Calculation of surface energy and mean nearest-neighbour distance for films with (001) faces

Calculated values of the surface energy and mean nearest-neighbour distance are reported here for 12 films with (001) faces. All calculations were carried out in UPET at the PET-MAD-S 1.6 level.

```
crystal        crystal structure    film  surface energy (J/m²)  mean nearest-neighbour distance (Å)
LaBi(001)              rock salt  13.3 Å                   0.50                                3.262
Ba2SrS3(001)                Immm  13.2 Å                   0.72                                3.044
SnSe(001)              rock salt  14.9 Å                   0.23                                2.860
Zn2Al3(001)                 Immm  14.1 Å                   1.07                                2.752
Ta3Si5Ge(001)                 C2   6.6 Å                   2.34                                2.579
Cu2Ru(001)                I4/mmm  11.6 Å                   1.86                                2.566
NiSi(001)                  P2_13   6.8 Å                   0.99                                2.310
HfN(001)               rock salt   9.1 Å                   1.42                                2.190
LiNiO2(001)             I4_1/amd   4.2 Å                   1.64                                1.924
HfTiO4(001)                 C2/m  13.1 Å                   0.65                                1.896
TiWO4(001)                P2_1/c   7.5 Å                   1.48                                1.887
NaAsF6(001)                Fm-3m  12.1 Å                   0.15                                1.798
```

The highest surface energy in the table is found for Ta3Si5Ge(001) (2.34 J/m²), the lowest for NaAsF6(001) (0.15 J/m²). In this set, the surface energy and the mean nearest-neighbour distance appear to be unrelated.